### Mean nearest-neighbour distance and work function results for films that contain indium

This record gives calculated mean nearest-neighbour distance and work function for 13 films that contain indium. The calculations were run in the unnamed code with PBEsol.

```
crystal           crystal structure                     film  mean nearest-neighbour distance (Å)  work function (eV)
La2InNi2(100)                P4/mbm                    3.8 Å                                2.500               2.477
La4InTe3(100)                I4/mmm                    6.4 Å                                3.183               3.333
V2In(100)                    I4/mmm                    6.3 Å                                2.484               3.691
ScInN2(10-10)                  R-3m                    4.7 Å                                2.095               3.716
MgAl3In2(010)                     –   7 Å, In at the surface                                2.835               3.846
MgInIr(110)                       –   9 Å, Mg at the surface                                2.646               3.933
GaIn(110)                 CsCl type                   12.5 Å                                3.031               3.974
Th3In4Hg2(11-20)                  –   7 Å, In at the surface                                3.016               3.999
Ti2ZnIn4(100)                     –  10 Å, Zn at the surface                                2.826               4.009
GaInSb2(010)                     Cm                   14.1 Å                                2.857               4.293
In5AuTe3(110)                     –  12 Å, Au at the surface                                2.858               4.321
Nb8In(110)                   I4/mmm                    6.9 Å                                2.766               4.657
GaInN2(11-20)                  R-3m                    6.3 Å                                2.011               4.660
```

The largest work function in the table belonged to GaInN2(11-20), at 4.660 eV, and the smallest to La2InNi2(100), at 2.477 eV. Across these crystals, the work function gave no useful indication of the mean nearest-neighbour distance.